9 crystals that contain sulfur with their volume per atom and band gap, calculated with optB88-vdW in SIESTA.

```
crystal      structure  volume per atom (Å³)  band gap (eV)
PbSO3           P2_1/m                 15.09            3.3
Rb2Pt3S4          Fmmm                 24.67            1.2
WS2           P6_3/mmc                 18.45            1.0
HfSeS             P3m1                 23.97            0.7
MnCdSeS             Cm                 25.72            0.5
TaNbS4            P2/m                 19.72            0.0
Ti2FeS4         spinel                 18.19            0.0
ScRhS     half-Heusler                 17.58            0.0
Ga2Ge2S5         P-3m1                 20.01            0.0
```

The largest volume per atom belongs to MnCdSeS at 25.72 Å³, the smallest volume per atom to PbSO3 at 15.09 Å³. In this table, band gap does not follow volume per atom in any clear way.